Calculated quantities: volume per atom and density. Set: 15 crystals with the rock-salt structure. Method: r2SCAN+D4. Program: VASP 6.6.1. The column for mean atomic mass is derived from the composition alone.

```
crystal  volume per atom (Å³)  density (g/cm³)  mean atomic mass (u)
RbBr                    41.05             3.35                 82.69
BaCu                    35.67             4.68                100.44
KBr                     35.62             2.77                 59.50
PbTe                    34.40             8.08                167.40
PbSe                    29.10             8.16                143.09
YTe                     29.03             6.19                108.25
CdS                     20.16             5.95                 72.23
InPd                    19.95             9.21                110.62
NdN                     16.56             7.93                 79.12
HfN                     11.41            14.01                 96.25
TiC                     10.10             4.92                 29.94
TiN                      9.45             5.44                 30.94
NiO                      9.11             6.81                 37.35
AlN                      8.14             4.18                 20.49
LiH                      7.82             0.84                  3.97
```

The largest value of volume per atom is found for RbBr, the smallest for LiH. The two values are 41.05 Å³ and 7.82 Å³. On the whole, volume per atom follows mean atomic mass. Entries with a higher mean atomic mass mostly show a larger volume per atom. The tendency does not hold for InPd compared with KBr. Although the mean atomic mass of InPd is higher (110.62 u against 59.50 u), its volume per atom, 19.95 Å³, is smaller than the 35.62 Å³ of KBr.